## Calculated Poisson's ratio and density of crystals that contain oxygen

The Poisson's ratio and density of 12 crystals that contain oxygen are listed in the table below. All values were calculated at the SevenNet-0+D3(BJ) level with SevenNet.

```
crystal                    Poisson's ratio  density (g/cm³)
BaSnO3 (cubic perovskite)            0.247             7.01
Ba3HfSn2O9 (P4/mmm)                  0.247             7.43
BaSrHfTiO6 (Pmmm)                    0.258             6.80
Lu4Ti3O12 (R-3)                      0.267             8.27
MgNb2O6 (P2/c)                       0.282             4.82
ZrGeO4 (Cmmm)                        0.294             5.57
MgNb2O6 (P2_1/c)                     0.309             4.88
AlGa2InO6 (P-3m1)                    0.341             5.81
Ga2InBiO6 (P-3m1)                    0.348             7.36
TiO2 (I4_1/amd)                      0.376             3.84
Y2InCu3O6 (C2/m)                     0.428             5.38
MgHg3O4 (Pm)                         0.448             8.79
```

The density ranges from 3.84 g/cm³ for TiO2 to 8.79 g/cm³ for MgHg3O4. For the crystals in the table, the Poisson's ratio gives no clear indication of the density.